Point defects in crystals that contain zinc: calculated distance to the site's neighbours and maximum gap near the Fermi level

For 13 point defects in crystals that contain zinc, the distance to the site's neighbours and maximum gap near the Fermi level given below were calculated with r2SCAN using VASP.

| crystal | crystal structure | defect | mean distance to neighbours (Å) | max. gap near the Fermi level (eV) |
|---|---|---|---|---|
| ZnSiO3 | R-3 | In-doped, cell of 40 atoms | 2.1054 | 3.861 |
| MgZnO2 | P3m1 | 25% Al | 1.7988 | 2.525 |
| MgZnIn4O8 | F-43m | 3.12% F | 2.3297 | 2.026 |
| ZnCd3Te4 | P-43m | Ga-doped, cell of 32 atoms | 2.7829 | 0.914 |
| Zn3CdSeS3 | R3m | 16.7% Au | 2.4837 | 1.255 |
| ZnO | wurtzite | Li-doped, cell of 36 atoms | 1.9719 | 1.499 |
| ZnSnAs2 | I-42d | 25% S | 2.5257 | 0.298 |
| MgZn2CdS4 | P3m1 | 25% P | 2.4916 | 1.004 |
| Zn2Cd4Se5S | P3m1 | Au-doped, cell of 36 atoms | 2.6090 | 0.850 |
| Zn2GaCuS4 | I-42m | 6.25% Br | 2.6229 | 1.327 |
| MgZnSe2 | R-3m | Ga-doped, cell of 28 atoms | 2.6852 | 0.540 |
| ZnTe | P6_422 | 16.7% As | 2.4814 | 0.771 |
| ZnS | P6_3mc | 12.5% P | 2.3750 | 1.516 |

A larger maximum gap near the Fermi level tends to go with a smaller distance to the site's neighbours in this table. For Zn2GaCuS4 with 6.25% Br and ZnTe with 16.7% As, the maximum gap near the Fermi level is 1.327 eV and 0.771 eV, and the distance to the site's neighbours is 2.6229 Å and 2.4814 Å. Here the crystal with the larger maximum gap near the Fermi level has the larger distance to the site's neighbours, against the tendency. Although the maximum gap near the Fermi level of Li-doped ZnO (1.499 eV) is close to that of ZnS with 12.5% P (1.516 eV), their distances to the site's neighbours differ clearly: 1.9719 Å against 2.3750 Å. Among these crystals, ZnSnAs2 with 25% S has the smallest maximum gap near the Fermi level, 0.298 eV, while that of In-doped ZnSiO3 is largest, 3.861 eV.